This table collects calculated values of densities of states near the Fermi level for 9 crystals of space group P3m1 that contain selenium. The calculations used PBEsol as implemented in FLEUR MaX-R8.1. The formula alone fixes the mean atomic mass listed in the table.

| crystal | DOS within 0.2 eV of the Fermi level (states/eV per atom) | mean atomic mass (u) |
|---|---|---|
| FePb2TeSe2 | 0.892 | 126.0 |
| MnCoTeSe | 0.830 | 80.1 |
| TiMoSeS | 0.697 | 63.7 |
| Cr3PtTe3Se | 0.602 | 101.6 |
| NiPb2TeSe2 | 0.529 | 126.4 |
| CuSbSe2 | 0.501 | 85.8 |
| GaIn2Te2Se | 0.389 | 105.6 |
| CrCuTeSe | 0.255 | 80.5 |
| Cd2SnTeSe2 | 0.146 | 104.8 |

At 0.892 states/eV per atom, the density of states near the Fermi level of FePb2TeSe2 is the highest in the table. At the other end stands Cd2SnTeSe2, with 0.146 states/eV per atom. The mean atomic mass does not follow the density of states near the Fermi level in any evident way.